**Fermi velocity and density of states near the Fermi level across crystals that contain oxygen**

Below are Fermi velocity and density of states near the Fermi level of 10 crystals that contain oxygen. None of the values is measured. They were computed in VASP 6.6.1 with revTPSS. Before these calculations, each structure was relaxed with PBE. Unlike the other columns, the mean atomic mass is taken from the formula.

```
crystal          mean atomic mass (u)  mean Fermi velocity (×10⁵ m/s)  DOS within 0.2 eV of the Fermi level (states/eV per atom)
CdCoO2 (P4/mmm)                  50.8                            1.50                                                       0.56
FeO (NiAs type)                  35.9                            1.53                                                       0.53
ZnCuO2 (P-4m2)                   40.2                            2.01                                                       0.52
CuO (P4_2/mmc)                   39.8                            3.00                                                       0.55
FeO (rock salt)                  35.9                            3.15                                                       0.65
CuAuO2 (R-3m)                    73.1                            3.37                                                       0.48
CdCuO2 (P4/mmm)                  52.0                            3.48                                                       0.58
MgO2 (fluorite)                  18.8                            3.87                                                       1.10
In2CO (R-3m)                     64.4                            4.92                                                       0.19
NaInO (P4/mmm)                   51.3                            5.42                                                       0.22
```

No crystal here exceeds MgO2 in density of states near the Fermi level, at 1.10 states/eV per atom. None falls below In2CO, at 0.19 states/eV per atom. Sorting by mean atomic mass roughly reverses the order by density of states near the Fermi level. The crystals with a higher mean atomic mass mostly show a lower density of states near the Fermi level. CdCuO2 and FeO (NiAs type) form an exception. CdCuO2 has a higher mean atomic mass (52.0 u against 35.9 u). Its density of states near the Fermi level is higher all the same (0.58 states/eV per atom against 0.53 states/eV per atom).